The table below gives the density and formation energy of 9 crystals that contain cadmium, calculated with PET-MAD-S 1.6 in UPET.

```
crystal                     density (g/cm³)  formation energy (eV/atom)
Zn3Cd3C2S2 (Cmm2)                       5.9                        0.21
CdSnSe2 (P-4m2)                         4.8                       -0.39
CdPb4Se5 (I-4m2)                        6.0                       -0.49
Cd5SeS4 (Immm)                          6.2                       -0.73
InCdS2Cl (P2/m)                         4.5                       -0.79
MgCdH3F (Amm2)                          3.8                       -0.80
MgCdS2 (P4/mmm)                         4.4                       -1.21
Cd3Cl4F2 (I4/mmm)                       3.5                       -1.59
CsCdBr3 (cubic perovskite)              4.8                       -1.59
```

In most cases, going to a crystal with a higher density also brings a higher formation energy. The tendency does not hold everywhere. Take CsCdBr3 and MgCdH3F: CsCdBr3 has the higher density, 4.8 g/cm³ against 3.8 g/cm³, but its formation energy of -1.59 eV/atom is lower than the -0.80 eV/atom of MgCdH3F.